For 16 crystals that contain zirconium, the band gaps were calculated at the r2SCAN level in VASP 6.6.1. The results are tabulated below. Before these calculations, all structures were relaxed with r2SCAN+D3(BJ). No calculation was needed for the mean atomic mass, which followed from the formula.

\begin{tabular}{lrr}
\hline
crystal & mean atomic mass (u) & band gap (eV) \\
\hline
ZrNCl (R-3m) & 46.9 & 2.062 \\
ZrS2 (R-3m) & 51.8 & 1.245 \\
ZrSnS4 (P2/m) & 56.4 & 0.262 \\
ZrSn2SeS5 (P3m1) & 63.1 & 1.000 \\
ZrSeS (P3m1) & 67.4 & 0.919 \\
ZrSn3Se3S5 (P1) & 70.4 & 0.751 \\
Zr2TiSe5S (Cm) & 73.0 & 0.323 \\
Zr2TeSeS2 (Cm) & 75.5 & 0.000 \\
ZrHfSe2S2 (P3m1) & 82.0 & 0.937 \\
ZrSe2 (R3m) & 83.1 & 0.191 \\
ZrSe2 (CdI2 type) & 83.1 & 0.597 \\
ZrSn3Se8 (P-3m1) & 89.9 & 0.409 \\
ZrHfTeSeS2 (Pm) & 90.1 & 0.000 \\
ZrHf2Te2Se4 (P3m1) & 113.3 & 0.000 \\
ZrHfTe2Se2 (P2/m) & 113.8 & 0.000 \\
ZrTe2 (CdI2 type) & 115.5 & 0.000 \\
\hline
\end{tabular}

Crystals with a higher mean atomic mass generally had a smaller band gap. ZrHfSe2S2 and ZrSnS4 went against this trend. ZrHfSe2S2 had the higher mean atomic mass of the two (82.0 u against 56.4 u), yet its band gap was larger: 0.937 eV against 0.262 eV. Averaged over the 5 crystals that contain tellurium, the band gap was 0.000 eV. For the rest it was 0.791 eV.